13 crystals of two elements with their density of states near the Fermi level and Fermi velocity, calculated with OFR2 in VASP 6.6.1. Geometries come from a relaxation with r2SCAN.

```
crystal   structure  DOS within 0.2 eV of the Fermi level (states/eV per atom)  mean Fermi velocity (×10⁵ m/s)
FeNi3    Cu3Au type                                                        0.7                           3.209
PdPt           R-3m                                                        1.9                           3.380
AgPd           R-3m                                                        0.5                           6.497
Nb2Mo        I4/mmm                                                        0.9                           5.191
V2Mo         I4/mmm                                                        1.2                           3.854
AuPd           R-3m                                                        0.7                           4.868
BaSi2     CdI2 type                                                        0.3                           5.412
BaSi2        P6/mmm                                                        0.6                           5.578
Hf2Mo        I4/mmm                                                        1.4                           3.367
V2In         I4/mmm                                                        0.7                           3.576
VCu3         P4/mmm                                                        0.7                           3.684
Ti2Mo        I4/mmm                                                        1.6                           2.614
CuPd           R-3m                                                        0.5                           6.097
```

Crystals with a higher density of states near the Fermi level mostly have a lower Fermi velocity. For V2Mo the density of states near the Fermi level is higher than for FeNi3 (1.2 states/eV per atom, 0.7 states/eV per atom), but the Fermi velocity is higher (3.854 ×10⁵ m/s, 3.209 ×10⁵ m/s). The same holds for Nb2Mo against V2In, where the density of states near the Fermi level is higher for Nb2Mo (0.9 states/eV per atom against 0.7 states/eV per atom) while the Fermi velocity is higher (5.191 ×10⁵ m/s against 3.576 ×10⁵ m/s). For the 4 crystals that contain palladium, the mean Fermi velocity is 5.210 ×10⁵ m/s, compared with 4.054 ×10⁵ m/s for the rest. Fermi velocity goes up and down along CuPd 6.097 ×10⁵ m/s, AgPd 6.497 ×10⁵ m/s, AuPd 4.868 ×10⁵ m/s, where one element moves down its group.